### Calculated density and Young's modulus of crystals that contain silicon

This table summarizes calculated values of density and Young's modulus for 13 crystals that contain silicon. Each value comes from SevenNet-0+D3(BJ), as implemented in SevenNet.

```json
[
  {"crystal": "Li2SiGeO5", "structure": "Cc", "density (g/cm³)": 3.0, "Young's modulus (GPa)": 95.71},
  {"crystal": "Sc2TiSiO7", "structure": "Cm", "density (g/cm³)": 3.4, "Young's modulus (GPa)": 141.38},
  {"crystal": "ZrSiN2O", "structure": "Cc", "density (g/cm³)": 3.5, "Young's modulus (GPa)": 108.57},
  {"crystal": "Y2SiGeO7", "structure": "Cm", "density (g/cm³)": 4.3, "Young's modulus (GPa)": 127.39},
  {"crystal": "Sc2ZnSiO6", "structure": "P2_1/c", "density (g/cm³)": 4.8, "Young's modulus (GPa)": 190.27},
  {"crystal": "Ti2SiSnO8", "structure": "Imm2", "density (g/cm³)": 5.0, "Young's modulus (GPa)": 262.09},
  {"crystal": "LuAlSi2O7", "structure": "C2/m", "density (g/cm³)": 5.2, "Young's modulus (GPa)": 141.38},
  {"crystal": "Mg4Hf2SiSnN8", "structure": "P1", "density (g/cm³)": 5.7, "Young's modulus (GPa)": 150.67},
  {"crystal": "SiGeSn2O8", "structure": "Pmmm", "density (g/cm³)": 6.1, "Young's modulus (GPa)": 266.55},
  {"crystal": "SiGeSn2O8", "structure": "Pm", "density (g/cm³)": 6.1, "Young's modulus (GPa)": 270.45},
  {"crystal": "Hf2SiSnO8", "structure": "I-4m2", "density (g/cm³)": 7.3, "Young's modulus (GPa)": 176.83},
  {"crystal": "Hf4SiGeSn2O16", "structure": "Pmmm", "density (g/cm³)": 7.9, "Young's modulus (GPa)": 247.79},
  {"crystal": "Hf5SiN8", "structure": "F-43m", "density (g/cm³)": 10.0, "Young's modulus (GPa)": 246.20}
]
```

In most cases, a crystal with a higher density than another also has a higher Young's modulus. Not every pair follows this pattern. Although Hf2SiSnO8 has a higher density than Ti2SiSnO8, 7.3 g/cm³ versus 5.0 g/cm³, its Young's modulus of 176.83 GPa is lower than that of Ti2SiSnO8, which is 262.09 GPa. The highest density in the table belongs to Hf5SiN8 (10.0 g/cm³), and the lowest to Li2SiGeO5 (3.0 g/cm³). If we separate the 4 crystals that contain hafnium from the rest, their mean density is 7.7 g/cm³, against 4.6 g/cm³ for the others.